## Point defects in crystals that contain aluminium and their calculated maximum shift of a host atom and defect formation energy

The following table holds calculated values. It gives the maximum shift of a host atom and defect formation energy for 8 point defects in crystals that contain aluminium. The calculations used PBE in Quantum ESPRESSO.

| crystal | crystal structure | defect | max. shift of a host atom (Å) | defect formation energy (eV) |
|---|---|---|---|---|
| AlGa3In2N6 | Cm | Al interstitial, cell of 37 atoms | 1.03 | 5.282 |
| Al6C3N2 | R-3m | C-on-Al antisite (next to 1 C and 3 N), cell of 33 atoms | 0.49 | 5.205 |
| La3Al2GaO9 | P-3m1 | Al vacancy, cell of 44 atoms | 0.34 | 11.520 |
| AlIn3O6 | R3 | H interstitial, cell of 41 atoms | 0.23 | 0.892 |
| Al4CuRh | I422 | Rh vacancy, cell of 23 atoms | 0.14 | 2.709 |
| AlSb | zinc blende | Al interstitial, cell of 33 atoms | 0.10 | 2.699 |
| AlGaNi2 | Heusler | Ga vacancy, cell of 31 atoms | 0.04 | 1.728 |
| Nb6AlSb | Pm-3 | Nb-on-Sb antisite, cell of 32 atoms | 0.03 | 0.676 |

Among these crystals, the maximum shift of a host atom is largest for the Al interstitial in AlGa3In2N6 (1.03 Å). It is smallest for the Nb-on-Sb antisite in Nb6AlSb (0.03 Å). Crystals with a larger maximum shift of a host atom mostly have a higher defect formation energy as well. The H interstitial in AlIn3O6 and the Al interstitial in AlSb form an exception. The H interstitial in AlIn3O6 has the larger maximum shift of a host atom of the two, with 0.23 Å against 0.10 Å. Its defect formation energy, however, is lower, with 0.892 eV against 2.699 eV.

All defects here carry no charge. The energies refer to exchanging atoms with the pure elements.